The density of states near the Fermi level and Fermi velocity of crystals that contain silicon

For 7 crystals that contain silicon, the density of states near the Fermi level and Fermi velocity were calculated with LDA, using VASP, and are collected in the table below. The crystal structures were relaxed beforehand with PBE. The mean atomic mass is not a result of the calculations. It follows directly from the chemical formula.

| crystal | DOS within 0.2 eV of the Fermi level (states/eV per atom) | mean atomic mass (u) | mean Fermi velocity (×10⁵ m/s) |
|---|---|---|---|
| TaSiGe (I4mm) | 0.29 | 94 | 7.5 |
| PdSi (P4/nmm) | 0.25 | 67 | 7.1 |
| ZnSiSb2 (R3m) | 0.23 | 84 | 4.6 |
| HgSiSb2 (R3m) | 0.36 | 118 | 4.4 |
| HfNbSiC (R3m) | 0.70 | 78 | 3.4 |
| Ta2SiC (Pmm2) | 0.58 | 100 | 3.1 |
| Hf2SiC (Pmm2) | 0.40 | 99 | 2.8 |

The highest Fermi velocity belongs to TaSiGe, at 7.5 ×10⁵ m/s. The lowest Fermi velocity belongs to Hf2SiC, at 2.8 ×10⁵ m/s. Crystals with a higher Fermi velocity tend to have a lower density of states near the Fermi level, though not without exception.

Compare TaSiGe with ZnSiSb2: the Fermi velocity is higher for TaSiGe (7.5 ×10⁵ m/s) than for ZnSiSb2 (4.6 ×10⁵ m/s), while the density of states near the Fermi level of TaSiGe (0.29 states/eV per atom) is higher than that of ZnSiSb2 (0.23 states/eV per atom). This is an exception to the tendency. The tendency is broken once more by HfNbSiC and Hf2SiC. For HfNbSiC we find a Fermi velocity of 3.4 ×10⁵ m/s, and for Hf2SiC one of 2.8 ×10⁵ m/s, so HfNbSiC has the higher Fermi velocity. Its density of states near the Fermi level, however, is 0.70 states/eV per atom and therefore higher than the 0.40 states/eV per atom found for Hf2SiC. If we take only the 3 crystals that contain carbon, the mean Fermi velocity is 3.1 ×10⁵ m/s. The crystals outside this group give a mean of 5.9 ×10⁵ m/s.